**Computed outward shift of the neighbours and defect formation energy of antimony vacancies**

This table covers 16 antimony vacancies. Its columns show the outward shift of the neighbours and defect formation energy. Each value is the result of a calculation with SevenNet-0, done in SevenNet.

```
crystal       crystal structure                                                       defect  mean outward shift of neighbours (Å)  defect formation energy (eV)
Ti2Pb4Sb2O13               Imm2                                 Sb vacancy, cell of 41 atoms                                 0.483                         8.955
CoSb3                      Im-3                                 Sb vacancy, cell of 31 atoms                                 0.185                         1.706
Sb                         R-3m                                 Sb vacancy, cell of 31 atoms                                 0.160                         0.925
NiSb                  NiAs type                                 Sb vacancy, cell of 47 atoms                                 0.118                         1.641
Li3Sb                     Fm-3m                                 Sb vacancy, cell of 31 atoms                                 0.050                         0.003
Al3Ga2Sb5                   R3m                   Sb vacancy (site 1 of 5), cell of 29 atoms                                 0.017                         1.722
La2CuAgSb4                P-4m2                   Sb vacancy (site 2 of 3), cell of 31 atoms                                 0.006                         0.930
Nb3Sb                     Pm-3n                                 Sb vacancy, cell of 31 atoms                                -0.012                         2.131
GaSb                      I-4m2                                 Sb vacancy, cell of 31 atoms                                -0.025                         0.428
BiSbTe2Se                     –  Sb vacancy (next to 2 Se and 4 Te), sheet, cell of 19 atoms                                -0.058                         1.157
Na2Mn2SbAs                 P4mm                                 Sb vacancy, cell of 23 atoms                                -0.070                         1.972
GaInSb2                      C2         Sb vacancy (next to 2 Ga and 2 In), cell of 35 atoms                                -0.346                         1.518
Li2PtSb                   F-43m                                 Sb vacancy, cell of 31 atoms                                -0.365                         0.972
In5Sb2AsP2                  R3m                   Sb vacancy (site 1 of 2), cell of 29 atoms                                -0.456                         1.105
GaIn2Sb3                   P3m1                  Sb vacancy (next to 4 In), cell of 23 atoms                                -0.482                         1.511
AlGa2Sb2P                  P3m1         Sb vacancy (next to 3 Al and 1 Ga), cell of 23 atoms                                -0.502                         2.192
```

The outward shift of the neighbours and the defect formation energy vary here without a clear connection. The defects are neutral. Their energies are for atoms exchanged with the pure elements.